**Computed degree of spin polarisation near the Fermi level and maximum atomic spin moment of crystals that contain silver**

The table lists the degree of spin polarisation near the Fermi level and maximum atomic spin moment of 9 crystals that contain silver, which we calculate with LDA (VWN) in FLEUR. The crystal structures stem from an earlier PBEsol relaxation. The mean atomic mass does not come from the calculations but follows from the formula.

| crystal | structure | degree of spin polarisation (%) | max. spin moment of an atom (μB) | mean atomic mass (u) |
|---|---|---|---|---|
| NiAgRh6 | P-6m2 | 16.2 | 0.79 | 98 |
| NiAg2Ru | Heusler | 44.0 | 1.38 | 94 |
| NiAg | P4/mmm | 49.3 | 0.26 | 83 |
| TiAg3 | Cu3Au type | 51.1 | 1.19 | 93 |
| CoCu5AgPt | Pmm2 | 59.2 | 1.38 | 85 |
| Co5CuAg2 | P3m1 | 61.0 | 1.64 | 72 |
| Co3NiCu3Ag | P-6m2 | 62.0 | 1.58 | 67 |
| CoCuAg | P3m1 | 64.7 | 1.61 | 77 |
| Co3Ag | Pmmn | 73.8 | 1.69 | 71 |

Crystals with a higher mean atomic mass mostly have a lower degree of spin polarisation near the Fermi level. An exception is TiAg3, whose mean atomic mass of 93 u is higher than that of NiAg (83 u), while its degree of spin polarisation near the Fermi level, 51.1 %, is higher than that of NiAg, 49.3 %. Splitting the table, we find a mean degree of spin polarisation near the Fermi level of 64.1 % for the 5 crystals that contain cobalt and of 40.1 % for all others.